## Crystals that contain nickel: elastic constant C44 and linear thermal expansion coefficient at 300 K

The table lists the elastic constant C44 and linear thermal expansion coefficient at 300 K of 14 crystals that contain nickel. All values were calculated with PET-OMAD-S in UPET.

\begin{tabular}{lrr}
\hline
crystal & C44 (GPa) & linear thermal expansion at 300 K (×10⁻⁶/K) \\
\hline
NiGe2 (fluorite) & 26.78 & 16 \\
HfAlNi2 (Heusler) & 52.43 & 12 \\
NiAs (NiAs type) & 53.20 & 13 \\
YNiBi (half-Heusler) & 45.03 & 12 \\
LuNiSb (half-Heusler) & 44.07 & 11 \\
NiW3 (Cu3Au type) & 137.34 & 7 \\
Ni4W (I4/m) & 136.83 & 9 \\
NiMo3 (Cu3Au type) & 138.17 & 12 \\
NiS (NiAs type) & 10.05 & 21 \\
InNi3N (Pm-3m) & 61.40 & 11 \\
Ni3Sn (Cu3Au type) & 99.94 & 11 \\
Ni3Pb2Se2 (R-3m) & 33.55 & 25 \\
Al2NiCu (R3m) & 30.24 & 18 \\
NiSe2 (Pa-3) & 43.20 & 15 \\
\hline
\end{tabular}

Ni3Pb2Se2 has the largest linear thermal expansion coefficient at 300 K in the table, 25 ×10⁻⁶/K. The smallest linear thermal expansion coefficient at 300 K belongs to NiW3, with 7 ×10⁻⁶/K. There is a trend. A higher elastic constant C44 tends to go with a smaller linear thermal expansion coefficient at 300 K. The trend has exceptions. One is NiAs. Its elastic constant C44 is 53.20 GPa, above the 44.07 GPa of LuNiSb. But its linear thermal expansion coefficient at 300 K, 13 ×10⁻⁶/K, is larger than the 11 ×10⁻⁶/K of LuNiSb.